This table brings together the minimum optical phonon frequency and volume per atom of 12 crystals of space group P-6. The numbers come from calculations with r2SCAN in the unnamed plane-wave code.

```json
[
  {"crystal": "Ta2VN3", "min. optical phonon at Γ (cm⁻¹)": 153, "volume per atom (Å³)": 10.7},
  {"crystal": "Ta2WN3", "min. optical phonon at Γ (cm⁻¹)": 138, "volume per atom (Å³)": 11.2},
  {"crystal": "Ta2MoN3", "min. optical phonon at Γ (cm⁻¹)": 141, "volume per atom (Å³)": 11.2},
  {"crystal": "Si3Ge3N8", "min. optical phonon at Γ (cm⁻¹)": 145, "volume per atom (Å³)": 11.3},
  {"crystal": "Ta2NbN3", "min. optical phonon at Γ (cm⁻¹)": 151, "volume per atom (Å³)": 11.4},
  {"crystal": "Hf3Si3N8", "min. optical phonon at Γ (cm⁻¹)": -50, "volume per atom (Å³)": 13.4},
  {"crystal": "Ge3Sn3N8", "min. optical phonon at Γ (cm⁻¹)": -58, "volume per atom (Å³)": 14.3},
  {"crystal": "Hf3Sn3N8", "min. optical phonon at Γ (cm⁻¹)": 53, "volume per atom (Å³)": 16.8},
  {"crystal": "CaCuGeSe3", "min. optical phonon at Γ (cm⁻¹)": -117, "volume per atom (Å³)": 23.5},
  {"crystal": "CaZnGeSe3", "min. optical phonon at Γ (cm⁻¹)": -141, "volume per atom (Å³)": 24.7},
  {"crystal": "CaMgGeSe3", "min. optical phonon at Γ (cm⁻¹)": -147, "volume per atom (Å³)": 25.4},
  {"crystal": "CaHgGeSe3", "min. optical phonon at Γ (cm⁻¹)": 35, "volume per atom (Å³)": 31.5}
]
```

Crystals with a higher minimum optical phonon frequency mostly have a smaller volume per atom, though the trend is not strict. Compare CaHgGeSe3 with CaCuGeSe3: the minimum optical phonon frequency is higher for CaHgGeSe3 (35 cm⁻¹ against -117 cm⁻¹), while the volume per atom is larger (31.5 Å³ against 23.5 Å³). The mean minimum optical phonon frequency is 146 cm⁻¹ among the 4 crystals that contain tantalum and -35 cm⁻¹ among the rest.

The table lists the phonon frequencies, with imaginary frequencies written as negative numbers. An imaginary frequency means the structure would not stay in this form. Keep in mind that these calculations say nothing about whether every crystal here can be made. Some are known only on paper.